Table of crystals of three elements with computed density, band gap and mean nearest-neighbour distance

Here we have 10 crystals of three elements. Their density, band gap and mean nearest-neighbour distance were computed with LDA, using CP2K. The mean atomic mass simply comes from the formula and is not an output of the calculations.

| crystal | mean atomic mass (u) | density (g/cm³) | band gap (eV) | mean nearest-neighbour distance (Å) |
|---|---|---|---|---|
| Al3BiO6 (C2) | 39 | 4.82 | 3.48 | 1.757 |
| LaCuO2 (R-3m) | 59 | 5.56 | 2.40 | 1.942 |
| Mg3GeO4 (Cm) | 26 | 4.14 | 2.03 | 1.990 |
| Al3GaP4 (Cc) | 34 | 2.86 | 1.46 | 2.347 |
| TiCrP (P-62m) | 44 | 5.99 | 0.00 | 2.359 |
| BiOF (P4/nmm) | 81 | 9.56 | 2.96 | 2.412 |
| Al4Ni3Ag (Cmmm) | 49 | 6.64 | 0.00 | 2.487 |
| Sn4SeS3 (Cmmm) | 81 | 5.69 | 0.00 | 2.854 |
| Bi4IN (P3m1) | 163 | 9.77 | 0.00 | 2.861 |
| Na6GeSe (P-6m2) | 36 | 2.38 | 0.00 | 2.899 |

On the whole, a crystal with a larger band gap usually has a smaller mean nearest-neighbour distance. Look at BiOF and Mg3GeO4 to see that the rule is not strict: BiOF has a larger band gap (2.96 eV against 2.03 eV), but a larger mean nearest-neighbour distance (2.412 Å against 1.990 Å). Looking at the mean nearest-neighbour distance, Na6GeSe sits at the top with 2.899 Å, while Al3BiO6 is at the bottom with 1.757 Å.